# Results on minimum optical phonon frequency, electronic permittivity, volume per atom and static permittivity for crystals of two elements

Calculations with the unnamed code at the PBE+D3(BJ) level have now been completed for 6 crystals of two elements, and the table gives their minimum optical phonon frequency, electronic permittivity, volume per atom and static permittivity.

| crystal | structure | min. optical phonon at Γ (cm⁻¹) | electronic relative permittivity | volume per atom (Å³) | static relative permittivity |
|---|---|---|---|---|---|
| HfCl4 | C2/c | 48.2 | 3.25 | 27.48 | 5.7 |
| CdCl2 | CdI2 type | 127.8 | 3.49 | 25.07 | 7.1 |
| AlS | P6_3mc | 19.1 | 6.00 | 21.41 | 7.9 |
| SnS2 | P6_3mc | 29.0 | 7.94 | 22.64 | 15.0 |
| HfS2 | CdI2 type | 151.3 | 9.04 | 21.65 | 30.4 |
| WS2 | P6_3/mmc | 29.2 | 11.63 | 17.43 | 11.7 |

As a rule, a higher electronic permittivity goes along with a smaller volume per atom in this table. Against this trend, SnS2 has a higher electronic permittivity than AlS (7.94 and 6.00), but its volume per atom of 22.64 Å³ is larger than the 21.41 Å³ of AlS. Ranked by volume per atom, HfCl4 stands at the top with 27.48 Å³ and WS2 at the bottom with 17.43 Å³.